Calculated values (PBE, VASP 6.6.1) of the maximum atomic spin moment and defect formation energy are tabulated for 9 titanium vacancies.

```
crystal,crystal structure,defect,max. spin moment of an atom (μB),defect formation energy (eV)
Ti3WO8,Cmmm,"Ti vacancy (site 1 of 2), cell of 23 atoms",0.00,4.7
HfTi2Si3C6,P31m,"Ti vacancy, cell of 35 atoms",0.23,7.3
TiAlNi6,P4/mmm,"Ti vacancy, cell of 31 atoms",0.28,4.1
NaTiO2,R-3m,"Ti vacancy, cell of 27 atoms",0.43,0.9
TiNbCo4,F-43m,"Ti vacancy, cell of 23 atoms",0.47,2.7
Ba2TiO4,I4/mmm,"Ti vacancy, cell of 34 atoms",0.49,13.3
BaSrTi2O6,P4/mmm,"Ti vacancy, cell of 29 atoms",0.51,14.1
ZrHfTi2O8,I-4m2,"Ti vacancy (site 2 of 2), cell of 35 atoms",0.61,14.3
Ba2TiPbO6,P4mm,"Ti vacancy, cell of 39 atoms",0.76,14.4
```

The Ti vacancy in Ba2TiPbO6 has the highest defect formation energy (14.4 eV) and the Ti vacancy in NaTiO2 the lowest defect formation energy (0.9 eV). Crystals with a larger maximum atomic spin moment mostly have a higher defect formation energy as well.

The Ti vacancy in NaTiO2 and the Ti vacancy in Ti3WO8 run against this. The Ti vacancy in NaTiO2 has the larger maximum atomic spin moment (0.43 μB against 0.00 μB), but its defect formation energy, 0.9 eV, is lower than the 4.7 eV of the Ti vacancy in Ti3WO8. The 3 crystals that contain barium have a mean defect formation energy of 13.9 eV, the others one of 5.7 eV. The defects are neutral, and their energies are for atoms exchanged with the pure elements.